## Maximum atomic spin moment and Fermi velocity of crystals that contain cobalt

For each of 18 crystals that contain cobalt, the table gives maximum atomic spin moment and Fermi velocity. These are LDA results obtained with VASP 6.6.1. Geometry relaxation was done separately, with PBE.

```
crystal           max. spin moment of an atom (μB)  mean Fermi velocity (×10⁵ m/s)
CoRh (WC type)                                 1.8                             3.1
MnCoNi2 (F-43m)                                2.9                             1.4
MnCoPdPt (Pmm2)                                3.4                             2.4
VCo2Ge (Heusler)                               0.8                             1.6
MnCo2Ni (Pmm2)                                 1.7                             1.6
Fe2CoNi (Imm2)                                 2.2                             2.3
AlCo (R-3m)                                    0.5                             3.2
ScTaFeCo (P4mm)                                0.4                             2.6
CoNiSi2 (Pmm2)                                 0.1                             3.2
MnCoNiPd (Pmm2)                                3.3                             2.2
Mn2CoPd (P4/mmm)                               3.4                             2.8
MnCoCuPd (Pmm2)                                3.3                             2.6
MnCoS2 (R-3m)                                  3.8                             2.8
VCo2Sn (Heusler)                               0.9                             1.4
CoNi2Cu (F-43m)                                1.6                             1.7
CoNi2Pd (F-43m)                                1.9                             1.9
VCo2Si (Heusler)                               0.8                             1.7
CoCu3 (P-6m2)                                  1.5                             3.9
```

For these crystals, Fermi velocity and maximum atomic spin moment are not related in any evident way. The maximum atomic spin moment of MnCoS2, 3.8 μB, is the largest in the table. That of CoNiSi2, 0.1 μB, is the smallest. The mean maximum atomic spin moment is 3.1 μB among the 7 crystals that contain manganese and 1.1 μB among the others. Synthesizability is not addressed here. Some of the crystals are known only on paper.